**Calculated density and mean nearest-neighbour distance for crystals that contain oxygen**

Logged here are 7 crystals that contain oxygen with their density and mean nearest-neighbour distance, computed at the SevenNet-0 level using SevenNet 0.13.0. Mean atomic masses are worked out from the formulae alone and are not part of the computed results.

| crystal | density (g/cm³) | mean atomic mass (u) | mean nearest-neighbour distance (Å) |
|---|---|---|---|
| Ba2TaBiO6 (R-3) | 7.77 | 76.1 | 2.20 |
| TaBrO2 (P4/mmm) | 6.18 | 73.2 | 2.11 |
| Ba3Sc2HfO9 (P-3m1) | 6.10 | 55.0 | 2.27 |
| La2YNbO7 (Ama2) | 5.90 | 52.0 | 2.14 |
| NaZr2BiO6 (P4mm) | 5.65 | 51.0 | 2.12 |
| CuCrO2 (R-3m) | 5.33 | 36.9 | 1.90 |
| Ti2SnO6 (C2) | 2.92 | 34.5 | 1.84 |

The largest mean nearest-neighbour distance in the table belongs to Ba3Sc2HfO9 (2.27 Å), and the smallest to Ti2SnO6 (1.84 Å). Density and mean nearest-neighbour distance broadly go together here: a higher density usually comes with a larger mean nearest-neighbour distance. TaBrO2 goes against this: its density is higher than that of La2YNbO7 (6.18 g/cm³ against 5.90 g/cm³), yet its mean nearest-neighbour distance is smaller (2.11 Å against 2.14 Å).